### Computed maximum atomic spin moment, distance to the site's neighbours and change in volume per atom for point defects in crystals that contain germanium

Calculations with the unnamed code at the PBE level yielded the maximum atomic spin moment, distance to the site's neighbours and change in volume per atom reported below for 9 point defects in crystals that contain germanium.

```json
[
  {"crystal": "ZrHfSiGeO8", "crystal structure": "I-4", "defect": "V-doped, cell of 48 atoms", "max. spin moment of an atom (μB)": 0.901, "mean distance to neighbours (Å)": 2.1362, "change in volume (%)": -1.67},
  {"crystal": "TiNbSiGe", "crystal structure": "Cm", "defect": "Mn-doped, cell of 32 atoms", "max. spin moment of an atom (μB)": 2.769, "mean distance to neighbours (Å)": 2.8242, "change in volume (%)": -0.72},
  {"crystal": "ZrHfGe2O8", "crystal structure": "I-4", "defect": "Al-doped, cell of 24 atoms", "max. spin moment of an atom (μB)": 0.106, "mean distance to neighbours (Å)": 1.8136, "change in volume (%)": -0.23},
  {"crystal": "FeCu2GeS4", "crystal structure": "I-42m", "defect": "Al-doped, cell of 32 atoms", "max. spin moment of an atom (μB)": 3.094, "mean distance to neighbours (Å)": 2.2834, "change in volume (%)": -0.20},
  {"crystal": "In4SiGe3O14", "crystal structure": "R-3m", "defect": "Al-doped, cell of 44 atoms", "max. spin moment of an atom (μB)": 0.084, "mean distance to neighbours (Å)": 1.9235, "change in volume (%)": -0.09},
  {"crystal": "Co3Ge2", "crystal structure": "P-6m2", "defect": "As-doped, cell of 30 atoms", "max. spin moment of an atom (μB)": 0.962, "mean distance to neighbours (Å)": 2.5070, "change in volume (%)": 0.05},
  {"crystal": "HfGeO4", "crystal structure": "I4_1/a", "defect": "Sc-doped, cell of 24 atoms", "max. spin moment of an atom (μB)": 0.073, "mean distance to neighbours (Å)": 2.2413, "change in volume (%)": 0.34},
  {"crystal": "CoNiSi3Ge", "crystal structure": "R3m", "defect": "Mn-doped, cell of 24 atoms", "max. spin moment of an atom (μB)": 0.986, "mean distance to neighbours (Å)": 2.3630, "change in volume (%)": 0.37},
  {"crystal": "BaSr2MgGe2O8", "crystal structure": "P-3m1", "defect": "N-doped, cell of 28 atoms", "max. spin moment of an atom (μB)": 0.549, "mean distance to neighbours (Å)": 1.8079, "change in volume (%)": 0.53}
]
```

- A larger distance to the site's neighbours is mostly found in crystals whose maximum atomic spin moment is also larger.
- This trend does not hold for every pair, however. Of N-doped BaSr2MgGe2O8 and Sc-doped HfGeO4, N-doped BaSr2MgGe2O8 has the larger maximum atomic spin moment (0.549 μB against 0.073 μB), yet its distance to the site's neighbours (1.8079 Å) is smaller than that of Sc-doped HfGeO4 (2.2413 Å).
- Among the crystals in the table, Mn-doped TiNbSiGe has the largest distance to the site's neighbours (2.8242 Å), whereas N-doped BaSr2MgGe2O8 has the smallest (1.8079 Å).
- A mean distance to the site's neighbours of 1.9845 Å is found for the 5 crystals that contain oxygen, against 2.4944 Å for the remaining crystals.